## Minimum direct gap and volume per atom, crystals of three elements

Calculated minimum direct gap and volume per atom for 9 crystals of three elements. Method TM, program VASP. Mean atomic mass: taken from the formula, not computed.

```
crystal,minimum direct gap (eV),mean atomic mass (u),volume per atom (Å³)
ZnGeP2 (I-42d),1.3,50,19.630
Ba2SrO3 (Cmcm),2.5,68,19.204
Zn3CdSe4 (P-4m2),1.2,78,23.861
Mg3BeTe4 (P-43m),2.6,74,30.078
In2Ge2O7 (C2/m),2.1,44,13.089
Zr2N2O (I4/mmm),2.0,45,17.804
Ta3NbO10 (Cm),2.0,57,13.944
KTaO3 (cubic perovskite),2.8,54,12.826
MgTiN2 (R-3m),1.5,25,9.760
```

Range of volume per atom: from 9.760 Å³ for MgTiN2 to 30.078 Å³ for Mg3BeTe4. Crystals with a higher mean atomic mass mostly have a larger volume per atom as well. Ta3NbO10 and ZnGeP2 go against the trend. Mean atomic mass: 57 u and 50 u. Volume per atom: 13.944 Å³ and 19.630 Å³, so the volume per atom of Ta3NbO10 is smaller. Crystals that contain oxygen: 5, mean volume per atom 15.373 Å³. All others: mean 20.832 Å³.